Calculated density, band gap and mean nearest-neighbour distance of crystals that contain oxygen

Calculations with rev-vdW-DF2 in CP2K provided the density, band gap and mean nearest-neighbour distance of the 12 crystals that contain oxygen in the table. The column of mean atomic masses follows from the formulas and requires no calculation of the crystals.

| crystal | mean atomic mass (u) | density (g/cm³) | band gap (eV) | mean nearest-neighbour distance (Å) |
|---|---|---|---|---|
| CdSn3O4 (P4mm) | 67 | 5.8 | 0.8 | 2.2568 |
| ReO3 (ReO3 type) | 59 | 7.4 | 0.0 | 1.8771 |
| Sr2TaGaO6 (Fm-3m) | 52 | 6.9 | 4.1 | 2.1416 |
| W2SiGeO8 (Pmmm) | 50 | 8.1 | 0.0 | 1.8866 |
| K2TaNbO6 (P4/mmm) | 45 | 5.8 | 1.4 | 2.1646 |
| La2Ti2O7 (Cmc2_1) | 44 | 5.7 | 2.8 | 1.9815 |
| CaSnO3 (R-3) | 41 | 5.0 | 2.8 | 2.1271 |
| HfTi2NbO8 (Pmmm) | 41 | 6.0 | 0.0 | 1.9991 |
| ZrSiO4 (I4_1/a) | 31 | 5.1 | 4.1 | 1.7455 |
| V2O5 (Pmmn) | 26 | 3.4 | 1.7 | 1.7012 |
| BAsO4 (I-4) | 25 | 3.6 | 4.1 | 1.5236 |
| CaMgC2O6 (R-3) | 18 | 2.8 | 5.0 | 1.4919 |

A larger mean nearest-neighbour distance is mostly accompanied by a higher mean atomic mass in this table. One deviation concerns CaSnO3 and ReO3: with 2.1271 Å against 1.8771 Å, CaSnO3 has the larger mean nearest-neighbour distance, yet its mean atomic mass, 41 u, is lower than the 59 u of ReO3. The mean nearest-neighbour distance ranges from 1.4919 Å for CaMgC2O6 to 2.2568 Å for CdSn3O4.